## Minimum direct gaps of crystals that contain oxygen

Below are minimum direct gaps of 14 crystals that contain oxygen. None of the values is measured. They were computed in VASP with PBEsol0. Structure relaxation used a different method: PBEsol. Unlike the other columns, the mean atomic mass is taken from the formula. Whether each crystal can be made is not shown here. Some are purely hypothetical.

| crystal | structure | mean atomic mass (u) | minimum direct gap (eV) |
|---|---|---|---|
| LiCoO2 | R-3m | 24.5 | 4.82 |
| LiNb2AgO6 | R3 | 39.7 | 4.22 |
| AuAsP2O7 | C2 | 40.5 | 4.82 |
| ZrO2 | Pca2_1 | 41.1 | 6.38 |
| ScZnInO4 | R3m | 41.3 | 4.11 |
| Y2O3 | P-3m1 | 45.2 | 6.81 |
| Ba3ZrTi2O9 | P4/mmm | 49.5 | 4.06 |
| Ce2SnO6 | P-3m1 | 55.0 | 3.93 |
| LaYO3 | P3m1 | 55.2 | 6.69 |
| La3ReO8 | Cmcm | 60.9 | 3.61 |
| La2O3 | P-3m1 | 65.2 | 6.15 |
| LaIn2BiO6 | P-3m1 | 67.4 | 4.34 |
| HfO2 | P4_2/mnm | 70.2 | 6.21 |
| BaPbO3 | Imma | 78.5 | 1.29 |

The largest minimum direct gap belongs to Y2O3, at 6.81 eV. The smallest belongs to BaPbO3, at 1.29 eV. Knowing the minimum direct gap of a crystal here says little about its mean atomic mass.